## Calculated lattice parameter a and Fermi velocity of crystals with the half-Heusler structure that contain antimony

Below are the lattice parameter a and Fermi velocity of 7 crystals with the half-Heusler structure that contain antimony. None of these numbers comes from experiment. They were all calculated in VASP at the revTPSS level.

| crystal | a (Å) | mean Fermi velocity (×10⁵ m/s) |
|---|---|---|
| NbCoSb | 5.91 | 2.20 |
| MgNiSb | 6.01 | 6.96 |
| MgPdSb | 6.28 | 8.34 |
| MgPtSb | 6.28 | 8.27 |
| ZnAgSb | 6.33 | 10.01 |
| MgAgSb | 6.49 | 7.12 |
| CdAgSb | 6.56 | 9.07 |

Start with the extremes. ZnAgSb has the highest Fermi velocity in the table, at 10.01 ×10⁵ m/s. NbCoSb has the lowest, at 2.20 ×10⁵ m/s. Now compare lattice parameter a and Fermi velocity. Crystals with a larger lattice parameter a mostly have a higher Fermi velocity as well. This is a tendency, not a strict rule. The trend does not hold for every pair. Compare MgAgSb with MgPdSb. The lattice parameter a of MgAgSb is 6.49 Å, that of MgPdSb is 6.28 Å. But the Fermi velocity of MgAgSb is lower, at 7.12 ×10⁵ m/s against 8.34 ×10⁵ m/s. The mean Fermi velocity is 8.73 ×10⁵ m/s for the 3 crystals that contain silver. It is 6.44 ×10⁵ m/s for the others in the table. Here is a series: MgNiSb 6.96 ×10⁵ m/s, MgPdSb 8.34 ×10⁵ m/s, MgPtSb 8.27 ×10⁵ m/s. Going down the group, the Fermi velocity goes up at some steps and down at others.